**Overview of volume per atom, density, elastic constant C44 and Poisson's ratio in crystals of space group I-42d**

For 16 crystals of space group I-42d, the table gives the volume per atom, density, elastic constant C44 and Poisson's ratio calculated with SevenNet-0 in SevenNet.

| crystal | volume per atom (Å³) | density (g/cm³) | C44 (GPa) | Poisson's ratio |
|---|---|---|---|---|
| BeGeN2 | 9.4 | 4.9 | 167 | 0.2538 |
| LiGaS2 | 20.5 | 2.9 | 30 | 0.2779 |
| MgSiN2 | 10.8 | 3.1 | 146 | 0.2847 |
| MgGeN2 | 12.1 | 4.3 | 114 | 0.2898 |
| B2PN | 8.4 | 3.3 | 91 | 0.2924 |
| LiGaSe2 | 24.3 | 4.0 | 22 | 0.2997 |
| GaInAs2 | 26.6 | 5.2 | 25 | 0.3106 |
| Al2GeSe | 23.8 | 3.6 | 20 | 0.3403 |
| CdSiP2 | 21.7 | 3.9 | 32 | 0.3441 |
| CdGeP2 | 23.2 | 4.4 | 25 | 0.3485 |
| MgSiAs2 | 24.1 | 3.5 | 23 | 0.3486 |
| Ga2GeSe | 24.6 | 4.9 | 13 | 0.3568 |
| MgGeAs2 | 25.5 | 4.0 | 17 | 0.3632 |
| CdSiAs2 | 25.0 | 4.8 | 21 | 0.3634 |
| ZnGeAs2 | 23.5 | 5.1 | 21 | 0.3643 |
| CdGeAs2 | 26.4 | 5.3 | 15 | 0.3851 |

The highest Poisson's ratio in the table belongs to CdGeAs2 (0.3851), the lowest to BeGeN2 (0.2538). Crystals with a higher Poisson's ratio mostly have a lower elastic constant C44. Not every pair follows this. For CdSiP2, the Poisson's ratio is higher than for LiGaSe2 (0.3441 against 0.2997), but the elastic constant C44 is higher (32 GPa against 22 GPa). Of the crystals in the table, 4 contain nitrogen. Their mean Poisson's ratio is 0.2802, while the remaining ones average 0.3419.